The following table gives calculated values of density, mean nearest-neighbour distance, formation energy and maximum atomic spin moment for 9 crystals that contain hafnium. All calculations used PBE and were run in VASP 6.6.1.

```
crystal     structure  density (g/cm³)  mean nearest-neighbour distance (Å)  formation energy (eV/atom)  max. spin moment of an atom (μB)
Hf4Cr2CN        P-3m1           11.294                                2.413                      −0.445                             2.443
MgHfFe2Pt2       Imm2           12.382                                2.620                      −0.538                             2.427
HfTi2Cr2N5        R3m            7.669                                2.115                      −1.206                             2.295
HfCoO3            R-3            8.149                                2.045                      −2.288                             2.596
HfTiWMoO8        Pmmm            7.490                                2.018                      −2.470                             1.424
HfV3O8           Cmmm            5.971                                1.944                      −2.621                             1.051
HfTiNb2O8        C222            5.652                                2.025                      −2.900                             0.635
Hf2TiMoO8        P2/m            7.284                                2.026                      −2.931                             1.686
Hf2TiNbO8       I-4m2            8.301                                2.154                      −3.020                             0.480
```

A larger maximum atomic spin moment mostly goes with a higher formation energy in this table. Compare HfCoO3 and MgHfFe2Pt2: the maximum atomic spin moment is 2.596 μB for HfCoO3 and 2.427 μB for MgHfFe2Pt2, so HfCoO3 has the larger maximum atomic spin moment. Its formation energy, however, is lower: −2.288 eV/atom against −0.538 eV/atom. Of the crystals in the table, 6 contain oxygen. Their mean maximum atomic spin moment is 1.312 μB, against 2.388 μB for the others.